## Distance to the site's neighbours and change in volume per atom in a set of point defects in crystals that contain oxygen

We calculated the distance to the site's neighbours and change in volume per atom of 14 point defects in crystals that contain oxygen with PET-OMat-S, using UPET, and the results are collected in the table.

```
crystal     crystal structure                                              defect  mean distance to neighbours (Å)  change in volume (%)
BaSrTi2O6                 R3m                          Bi-doped, cell of 40 atoms                            2.210                 5.422
BaSrTiSnO6              F-43m                          La-doped, cell of 40 atoms                            2.822                -0.122
YCuO2                    R-3m                          Hf-doped, cell of 28 atoms                            2.118                -2.116
Mg2GeO4                spinel                          Si-doped, cell of 56 atoms                            1.687                -0.866
MgZn2O3                  Imm2                                              10% Mn                            2.076                 0.876
In2Si2O7                 C2/m                          Zn-doped, cell of 33 atoms                            2.169                -0.717
AlPO4                     I-4                          Sn-doped, cell of 30 atoms                            2.107                 3.382
SiO2                       P1                           N-doped, cell of 24 atoms                            1.695                 1.405
Ba2TaAlO6               Fm-3m                          Zn-doped, cell of 40 atoms                            2.102                 2.203
Rb3AuO2                  R-3c                          Zn-doped, cell of 24 atoms                            1.791                 1.394
GeO2                   P3_121                                            16.7% Ga                            1.853                 1.225
ZnAlGaO4                 Imma                          In-doped, cell of 28 atoms                            2.111                 3.736
NaScO2                   R-3m  14.3% Hf, +4.5% biaxial strain in the (0001) plane                            2.139                 0.823
MgZn3O4                    Cm                          Mn-doped, cell of 48 atoms                            2.076                 0.534
```

In this set, the change in volume per atom does not follow the distance to the site's neighbours in any recognisable way. Compare In-doped ZnAlGaO4 with Mn-doped MgZn3O4. The distance to the site's neighbours is almost equal (2.111 Å against 2.076 Å), while the change in volume per atom is 3.736 % for the one and 0.534 % for the other. The 3 crystals that contain aluminium have a mean change in volume per atom of 3.107 %, the others one of 0.714 %.